Calculated change in volume per atom and distance to the site's neighbours of arsenic-doped crystals

Using VASP at the LDA level, the change in volume per atom and distance to the site's neighbours were computed for 11 arsenic-doped crystals, and the table below reports them.

| crystal | crystal structure | defect | change in volume (%) | mean distance to neighbours (Å) |
|---|---|---|---|---|
| La2Sb | I4/mmm | As-doped, cell of 30 atoms | −1.3 | 3.211 |
| Pb4Te2SeS | R3m | As-doped, cell of 32 atoms | −0.3 | 2.948 |
| Si2Ge2Sn | R3m | As-doped, cell of 30 atoms | 0.9 | 2.591 |
| GaInSb2 | R3m | As-doped, cell of 28 atoms | −1.5 | 2.554 |
| Si2GeSn | P-4m2 | As-doped, +2.4% biaxial strain in the (001) plane, cell of 32 atoms | −0.4 | 2.477 |
| SiGe | P3m1 | As-doped, cell of 24 atoms | 0.0 | 2.455 |
| Si | diamond | As-doped, cell of 32 atoms | 0.0 | 2.410 |
| ZnS | R3m | As-doped, cell of 24 atoms | 1.1 | 2.365 |
| FeS2 | Pnnm | As-doped, cell of 24 atoms | 1.3 | 2.285 |
| S | P3_121 | As-doped, +1.5% biaxial strain in the (0001) plane, cell of 24 atoms | −0.1 | 2.267 |
| SiO2 | P4_2/mnm | As-doped, cell of 24 atoms | 4.6 | 1.919 |

The largest change in volume per atom in this set belongs to As-doped SiO2 (4.6 %), and the smallest change in volume per atom belongs to As-doped GaInSb2 (−1.5 %). Across the table, crystals with a larger change in volume per atom mostly have a smaller distance to the site's neighbours, although the link is not strict. The comparison between As-doped Si2Ge2Sn and As-doped S departs from this pattern, since As-doped Si2Ge2Sn has the larger change in volume per atom, 0.9 % against −0.1 %, while its distance to the site's neighbours is larger, 2.591 Å against 2.267 Å. Likewise, As-doped Pb4Te2SeS has a larger change in volume per atom than As-doped GaInSb2 (−0.3 % against −1.5 %), and still the distance to the site's neighbours of As-doped Pb4Te2SeS is larger, with 2.948 Å compared with 2.554 Å.